### The distance to the site's neighbours and change in volume per atom of point defects in crystals that contain selenium

Calculations with PBE+D3(BJ) in the unnamed plane-wave code have given us the distance to the site's neighbours and change in volume per atom of 8 point defects in crystals that contain selenium, which are set out in the table below.

```
crystal	crystal structure	defect	mean distance to neighbours (Å)	change in volume (%)
Pt3Se4S2	C2/m	Bi-doped, cell of 27 atoms	2.71	2.8
MoSe2	P6_3/mmc	Bi-doped, cell of 24 atoms	2.86	1.9
NbSeS	Pm	25% Bi	2.80	8.8
Ga3InTeSe3	P3m1	Sn-doped, cell of 32 atoms	2.67	1.4
GaSe	P-6m2	2.78% Ge	2.53	0.3
BiSbTeSe2	R3m	I-doped, cell of 35 atoms	3.16	1.4
WTeSe	P6_3mc	P-doped, cell of 24 atoms	2.41	-1.4
Pt2TeSe2S	Pm	P-doped, cell of 24 atoms	2.44	-1.2
```

In most cases, the crystals whose distance to the site's neighbours is larger are also those whose change in volume per atom is larger. Against this trend, I-doped BiSbTeSe2 combines a larger distance to the site's neighbours than Bi-doped Pt3Se4S2 (3.16 Å versus 2.71 Å) with a change in volume per atom that is smaller (1.4 % versus 2.8 %).